**Volume per atom and elastic constant C13 computed for crystals that contain selenium**

The volume per atom and elastic constant C13 of 9 crystals that contain selenium are given in the table. All of them were obtained from calculations with PET-OMat-S+D3(BJ) in UPET.

```
crystal            volume per atom (Å³)  C13 (GPa)
Ca6SeS5 (P-62m)                   23.19      24.88
Al7GaTe4Se4 (R3m)                 27.36       8.51
GaInSe2 (P-6m2)                   26.95      10.77
Ca3Se2S (P-6m2)                   24.55      29.15
Zn2CdTe2Se (P3m1)                 28.33      32.23
Hf2Se3S (P-3m1)                   23.60       9.38
Ga8Te2SeS5 (P3m1)                 23.80      11.59
Ga4Se3S (R3m)                     23.69       9.98
Zn3HgSe4 (P3m1)                   24.28      37.59
```

If you sort the crystals by volume per atom, the elastic constant C13 jumps around without any clear trend. The 4 crystals that contain gallium have a mean elastic constant C13 of 10.21 GPa, the others one of 26.65 GPa.